Crystals of space group I4/mmm: computed reflectance at 589 nm, refractive index at 193 nm and extinction coefficient at 589 nm

Listed are 6 crystals of space group I4/mmm with their reflectance at 589 nm, refractive index at 193 nm and extinction coefficient at 589 nm, all calculated with TASK as implemented in VASP 6.6.1. The geometries were relaxed with r2SCAN prior to these calculations.

```
crystal,reflectance at 589 nm (%),refractive index at 193 nm,extinction coefficient at 589 nm
VPt8,76.0,1.2,5.5
VAg8,76.4,1.0,4.5
Ba2PdPbO4,33.7,1.8,0.9
PdPb3O4,37.0,2.0,0.8
Ti3Bi4O12,18.8,2.8,0.0
Ba3PdO4,14.2,1.8,0.0
```

- The refractive indices at 193 nm span 1.0 (VAg8) to 2.8 (Ti3Bi4O12).
- The refractive index at 193 nm tends to run against the extinction coefficient at 589 nm: a higher extinction coefficient at 589 nm usually comes with a lower refractive index at 193 nm.
- The tendency does not hold for PdPb3O4 and Ba3PdO4. With a higher extinction coefficient at 589 nm (0.8 against 0.0), PdPb3O4 still has a higher refractive index at 193 nm (2.0 against 1.8).